## Results on band gap, density and mean nearest-neighbour distance for crystals of space group Pnma

For 6 crystals of space group Pnma, the band gap, density and mean nearest-neighbour distance have been calculated with r2SCAN+rVV10, using VASP. The results are collected in the table below. The mean atomic mass is included for reference. It is obtained from the formula and does not depend on the calculations.

| crystal | band gap (eV) | density (g/cm³) | mean nearest-neighbour distance (Å) | mean atomic mass (u) |
|---|---|---|---|---|
| Bi2Te3 | 0.7 | 7.557 | 2.99 | 160 |
| Bi2Se3 | 1.3 | 7.660 | 2.79 | 131 |
| BiSBr | 2.3 | 6.491 | 2.75 | 107 |
| Bi2S3 | 1.6 | 6.833 | 2.67 | 103 |
| RhGe | 0.0 | 9.706 | 2.47 | 88 |
| ZrO2 | 4.8 | 3.224 | 2.00 | 41 |

A higher density is, for the most part, accompanied by a smaller band gap. Bi2Se3 and Bi2Te3 form an exception: the higher density belongs to Bi2Se3 (7.660 g/cm³, compared with 7.557 g/cm³), whereas its band gap (1.3 eV) is larger than that of Bi2Te3 (0.7 eV). The values of band gap are bounded by those of ZrO2 and RhGe, at 4.8 eV and 0.0 eV respectively.